Crystals that contain sulfur: mean nearest-neighbour distance and formation energy

For this report, the mean nearest-neighbour distance and formation energy of 15 crystals that contain sulfur were calculated with rev-vdW-DF2 using VASP, and the results are collected in the following table. While the other values come from the calculations, the mean atomic mass is fixed by the formula of each crystal.

```
crystal      structure  mean nearest-neighbour distance (Å)  formation energy (eV/atom)  mean atomic mass (u)
Bi5SbTe8S           Cm                               3.0302                     -0.2222                 148.0
Bi4Te3SeS2          Cm                               2.9796                     -0.3505                 136.2
BiS              P-3m1                               2.8452                     -0.3837                 120.5
TaPt3Se7S         P3m1                               2.5310                     -0.4863                 112.6
ReMoTe2S2        P-6m2                               2.5661                     -0.2850                 100.2
Ge3PbTeSe2S         Pm                               2.5900                     -0.2812                  92.8
Lu2S3             Pnma                               2.7081                     -2.1640                  89.2
CdSnSeS             Pm                               2.7348                     -0.5127                  85.5
TlCu2S2         I4/mmm                               2.5386                     -0.3461                  79.1
ZrPt2S6          P-31m                               2.4334                     -0.7963                  74.9
As4SeS            P3m1                               2.5848                     -0.0550                  68.5
NbWS4               Cm                               2.4271                     -1.0890                  67.5
TaCrS4           P-6m2                               2.3897                     -0.9588                  60.2
TiMoSeS3          P3m1                               2.4410                     -1.0826                  53.2
Zn8SeS7           Fmm2                               2.4354                     -0.5182                  51.7
```

The mean nearest-neighbour distance and the mean atomic mass appear to be linked, since a larger mean nearest-neighbour distance generally comes with a higher mean atomic mass in this set. When CdSnSeS and TaPt3Se7S are compared, the tendency is reversed: CdSnSeS has the larger mean nearest-neighbour distance, 2.7348 Å against 2.5310 Å, yet its mean atomic mass is lower, 85.5 u against 112.6 u. The mean nearest-neighbour distance ranges from 2.3897 Å for TaCrS4, which has the smallest mean nearest-neighbour distance, up to 3.0302 Å for Bi5SbTe8S, which has the largest mean nearest-neighbour distance.